A comparison of defect formation energy and outward shift of the neighbours across point defects in crystals that contain aluminium

Using r2SCAN in VASP, I worked out the defect formation energy and outward shift of the neighbours for 12 point defects in crystals that contain aluminium, and these calculated values make up the table below.

```
crystal,crystal structure,defect,defect formation energy (eV),mean outward shift of neighbours (Å)
Zr3Ta3Al2C4,P-3m1,"Zr vacancy (6-fold site), cell of 35 atoms",5.9,0.075
Sc2AlInN4,Pmm2,"In vacancy, cell of 31 atoms",5.0,0.042
Al2GaP3,P3m1,"P vacancy (next to 4 Al), cell of 23 atoms",4.5,-0.154
AlIr,CsCl type,"Al-on-Ir antisite, cell of 32 atoms",4.3,0.043
Al3Ga2In3N8,P3m1,"N vacancy (site 6 of 8), cell of 47 atoms",3.4,-0.059
Al2Ga2Sb3As,Pm,"Sb vacancy (site 3 of 3), cell of 31 atoms",2.9,-0.323
AlGa4InP6,P3m1,"Al-on-P antisite (site 2 of 6), cell of 36 atoms",2.9,0.067
NbAlRu2,Heusler,"Nb-on-Al antisite, cell of 32 atoms",2.3,0.008
Al4CuRu,I422,"Cu vacancy, cell of 23 atoms",1.1,-0.025
TiAlRu2,Heusler,"Ti-on-Ru antisite, cell of 32 atoms",0.6,0.091
AlInSbAs,P3m1,"Sb-on-As antisite (next to 4 In), cell of 36 atoms",0.4,0.134
ScAl2N3,Cm,"Al-on-Sc antisite (site 2 of 2), cell of 36 atoms",0.1,-0.155
```

In this table there is no clear relationship between the outward shift of the neighbours and the defect formation energy. In these results the defects are neutral, and the energies correspond to atoms being exchanged with the pure elements.